The outward shift of the neighbours and defect formation energy of point defects in crystals that contain germanium

For 10 point defects in crystals that contain germanium, the outward shift of the neighbours and defect formation energy were calculated with PBEsol using GPAW, and the results are collected in the table below.

```
crystal	crystal structure	defect	mean outward shift of neighbours (Å)	defect formation energy (eV)
Si4Ge5Sn	Imm2	Si-on-Ge antisite (site 2 of 5), cell of 30 atoms	-0.039	0.06
GeSn3O8	Immm	Sn vacancy (site 1 of 2), cell of 23 atoms	0.042	12.17
Zn4SiGeO8	I-4	O vacancy (next to 1 Si), cell of 27 atoms	-0.107	4.95
Si4Ge3C	Amm2	C-on-Si antisite (next to 2 C), cell of 32 atoms	0.560	3.99
CsRbGe2Br6	Pm	Ge vacancy (site 2 of 2), cell of 29 atoms	-0.245	1.56
Si2Ge	I-4m2	Ge vacancy, cell of 29 atoms	-0.446	3.40
Ge3Sn3N8	R-3m	Ge-on-Sn antisite, cell of 28 atoms	-0.095	-0.42
Co4Si3Ge	R3	Si-on-Ge antisite, cell of 32 atoms	-0.025	-0.94
GeSb2Te2Se2	R-3m	Ge-on-Se antisite, cell of 28 atoms	-0.075	0.86
SrAlGeH	P3m1	Al vacancy, cell of 35 atoms	0.916	2.70
```

For the crystals considered here, the outward shift of the neighbours and the defect formation energy vary largely independently of each other. Of the crystals in the table, the Al vacancy in SrAlGeH has the largest outward shift of the neighbours (0.916 Å) and the Ge vacancy in Si2Ge the smallest (-0.446 Å). All defects are neutral, and their energies refer to the exchange of atoms with the pure elements.